Below are the calculated volume per atom and density of 16 crystals that contain sulfur. All values were obtained with MS2 in GPAW.

| crystal | structure | volume per atom (Å³) | density (g/cm³) |
|---|---|---|---|
| TaS | WC type | 15.200 | 11.63 |
| CeS | rock salt | 22.493 | 6.36 |
| AuSbS2 | P3m1 | 25.913 | 6.13 |
| Ni3S2 | R32 | 13.019 | 6.13 |
| In2CdS4 | spinel | 23.072 | 4.84 |
| CdS | zinc blende | 25.271 | 4.75 |
| Zn5CdSe2S4 | P3m1 | 21.477 | 4.67 |
| Ga2CS | R3m | 16.385 | 4.65 |
| ZrS2 | fluorite | 20.327 | 4.23 |
| CdSnS2 | P-4m2 | 29.272 | 4.19 |
| ZnS | P6_3mc | 19.617 | 4.12 |
| ZnS | zinc blende | 19.627 | 4.12 |
| MgIn2S4 | spinel | 22.337 | 4.06 |
| KNbS3 | R3m | 23.693 | 3.20 |
| Rb2S | antifluorite | 38.822 | 2.89 |
| Li2S | antifluorite | 15.218 | 1.67 |

TaS shows the highest density, 11.63 g/cm³, while Li2S shows the lowest density, 1.67 g/cm³. Sorting by the volume per atom does not bring the density into any recognizable order. Density is the ratio of mean atomic mass to volume per atom. If these are given in u and Å³, the factor 1.6605 converts the ratio to g/cm³. TaS and Li2S have nearly the same volume per atom (15.200 Å³ and 15.218 Å³), but their density differs clearly: 11.63 g/cm³ against 1.67 g/cm³.